Crystals of space group Pmmn that contain nitrogen: mean nearest-neighbour distance and lattice parameter c

This page collects the calculated mean nearest-neighbour distance and lattice parameter c of 10 crystals of space group Pmmn that contain nitrogen, obtained with PET-MAD-S 1.6 in UPET. Mean atomic masses come from the formulas, not from the calculations.

```
crystal,mean nearest-neighbour distance (Å),mean atomic mass (u),c (Å)
ScTiN2,2.14,30.21,6.19
ScGaN2,2.12,35.67,6.07
Sc4AlInN6,2.15,33.81,6.31
Ti2CN,2.13,30.44,6.10
Ti2NbN3,2.12,38.44,9.21
Hf2CN,2.27,95.75,6.52
Nb2CN,2.20,52.96,6.37
ScAlN2,2.06,24.99,6.00
ScInN2,2.25,46.95,6.43
TaNbN2,2.19,75.47,6.39
```

Ti2NbN3 tops the table in lattice parameter c with 9.21 Å, while ScAlN2 is at the bottom with 6.00 Å. A higher mean atomic mass tends to go with a larger lattice parameter c. TaNbN2 goes against this: its mean atomic mass is higher than that of Ti2NbN3 (75.47 u against 38.44 u), yet its lattice parameter c is smaller (6.39 Å against 9.21 Å).